We calculated the volume per atom, formation energy and density for 11 crystals of space group Cm and collected the results in the table below. The method was MACE-MPA-0, and the program was MACE 0.3.16. Note for beginners: the mean atomic mass was obtained from the chemical formula alone, not from the calculations.

```
crystal       mean atomic mass (u)  volume per atom (Å³)  formation energy (eV/atom)  density (g/cm³)
FeNi3B4                         34                   7.9                       -0.26            7.232
Al6Sb3As2P                      59                  25.8                       -0.30            3.799
La3YO6                          60                  15.9                       -3.60            6.276
MoSiGe                          66                  14.5                       -0.31            7.505
YAl2Ga2InAs6                    71                  26.1                       -0.42            4.485
Nb5Se3S                         82                  18.5                       -0.75            7.310
Al5Ni2Pt2Ir                     83                  14.8                       -0.77            9.344
Ga3InSb3P                       90                  29.0                       -0.15            5.159
GeSnSb2Se5                      92                  28.9                       -0.26            5.290
Zr3GeSn2                        97                  21.9                       -0.46            7.371
Ge2SnTe3                       108                  30.4                       -0.17            5.896
```

- The density and the volume per atom tended to move in opposite directions. Crystals whose density was higher mostly had a volume per atom that was smaller.
- The trend did not hold for every pair. Ge2SnTe3 had the higher density (5.896 g/cm³ against 3.799 g/cm³), yet its volume per atom (30.4 Å³) was larger than that of Al6Sb3As2P (25.8 Å³).
- Ge2SnTe3 turned out denser than Al6Sb3As2P even though its volume per atom was larger. This was because the mean atomic mass of Ge2SnTe3 was 108 u, compared with 59 u for Al6Sb3As2P. Since density equals mean atomic mass over volume per atom, the higher mass outweighed the larger volume.
- Looking down the volume per atom column, we found the largest value for Ge2SnTe3 (30.4 Å³) and the smallest for FeNi3B4 (7.9 Å³).